**Worked example: surface energy and mean nearest-neighbour distance of films with (11-20) faces**

This exercise uses 10 films with (11-20) faces. Their surface energy and mean nearest-neighbour distance come from calculations with PET-OMat-S in UPET 0.3.1.

```
crystal,crystal structure,film,surface energy (J/m²),mean nearest-neighbour distance (Å)
CdGeN2(11-20),P3m1,4.9 Å,0.73,1.9161
InN(11-20),wurtzite,7.1 Å,1.26,2.1239
FeCo(11-20),WC type,3.6 Å,2.42,2.3907
CoNiCu(11-20),P3m1,4.9 Å,2.18,2.3939
ZnCo(11-20),WC type,7.7 Å,1.41,2.4062
Al2In2CoAu(11-20),R-3m,8.4 Å,0.95,2.5088
Ga2SbAs(11-20),R3m,6.4 Å,0.47,2.5317
BaZrS3(11-20),P3m1,6.7 Å,0.00,2.5490
NiPt(11-20),R-3m,5.3 Å,2.24,2.5723
ZrHf(11-20),WC type,8.0 Å,1.76,3.0660
```

- Of all the crystals, FeCo(11-20) has the highest surface energy. It is 2.42 J/m². At the other end stands BaZrS3(11-20), with 0.00 J/m².
- There is no clear connection between the mean nearest-neighbour distance and the surface energy in these data.
- Ga2SbAs(11-20) and NiPt(11-20) are almost alike in mean nearest-neighbour distance, with 2.5317 Å and 2.5723 Å. In surface energy they are clearly apart, with 0.47 J/m² and 2.24 J/m².